## Crystals that contain oxygen and their calculated effective electron mass and minimum direct gap

Below are the effective electron mass and minimum direct gap of 13 crystals that contain oxygen. They were calculated with revPBE. The program was SIESTA 5.4.2. The geometries come from an earlier relaxation with PBEsol, a separate method. The column for mean atomic mass needs no calculation. It is taken from the chemical formula.

| crystal | mean atomic mass (u) | electron mass (mₑ) | minimum direct gap (eV) |
|---|---|---|---|
| Ba2ZrPbO6 (P4/mmm) | 66.9 | 0.193 | 0.7 |
| WMoO6 (P4cc) | 47.0 | 0.238 | 0.8 |
| Si2As2O (Cmc2_1) | 44.4 | 0.379 | 1.3 |
| Ba2TaAlO6 (P4/mmm) | 57.9 | 0.414 | 1.3 |
| ScZnAlO4 (R3m) | 28.8 | 0.415 | 3.6 |
| Si2P2O (Cmc2_1) | 26.8 | 0.427 | 1.6 |
| MgSiO3 (C2/m) | 20.1 | 0.441 | 4.9 |
| TaNbH2O6 (R3) | 37.2 | 0.605 | 2.8 |
| Al3BiO6 (R3) | 38.6 | 0.610 | 2.8 |
| MgSc4ZnO8 (F-43m) | 28.4 | 0.619 | 3.8 |
| Lu2ScAlO6 (I4/m) | 51.8 | 0.922 | 3.7 |
| HfTiSn2O6 (Amm2) | 56.0 | 1.004 | 2.0 |
| MgTa2O6 (P4_2/mnm) | 53.6 | 1.680 | 2.9 |

Among these crystals, the effective electron mass is largest for MgTa2O6 (1.680 mₑ). It is smallest for Ba2ZrPbO6 (0.193 mₑ). Where the effective electron mass is larger, the minimum direct gap is usually larger too.

HfTiSn2O6 and MgSiO3 form an exception. HfTiSn2O6 has the larger effective electron mass of the two, with 1.004 mₑ against 0.441 mₑ. Its minimum direct gap, however, is smaller, with 2.0 eV against 4.9 eV. The mean effective electron mass is 0.913 mₑ for the 3 crystals that contain magnesium. It is 0.521 mₑ for all other crystals.